Data for crystals that contain tellurium: band gaps

For 17 crystals that contain tellurium, the band gaps were calculated with LDA, using ABINIT. The values are given in the table below. Prior to these calculations, all structures were relaxed with r2SCAN. It should be noted that the mean atomic mass is taken from the formula rather than from the calculations.

| crystal | mean atomic mass (u) | band gap (eV) |
|---|---|---|
| KGaTeO (Pmm2) | 63.1 | 0.00 |
| Mg2TeSe (R-3m) | 63.8 | 0.39 |
| K2Te (antifluorite) | 68.6 | 1.93 |
| In2TeS4 (I4/m) | 69.4 | 1.32 |
| InTlTeS4 (I-4) | 82.1 | 0.94 |
| Tl2TeS4 (I4/m) | 94.9 | 0.80 |
| Sr2TeSe (R-3m) | 95.5 | 1.68 |
| ZnCuTe2 (P3m1) | 96.0 | 0.00 |
| GeTe (rock salt) | 100.1 | 0.35 |
| GeTe (R3m) | 100.1 | 0.50 |
| ScInTe2 (R-3m) | 103.7 | 0.00 |
| CdTe (wurtzite) | 120.0 | 0.44 |
| CdTe (rock salt) | 120.0 | 0.00 |
| InBiTe2 (R-3m) | 144.8 | 0.00 |
| TlAgTe (Pnma) | 146.6 | 0.47 |
| Pb3Te2Se (P-3m1) | 159.3 | 0.57 |
| PbTe (rock salt) | 167.4 | 0.72 |

Sr2TeSe and ZnCuTe2 have nearly the same mean atomic mass (95.5 u and 96.0 u), but clearly different values of the band gap (1.68 eV and 0.00 eV). In this set of crystals, the band gap shows no clear dependence on the mean atomic mass. The band gaps given here were calculated with LDA and are therefore usually smaller than measured ones.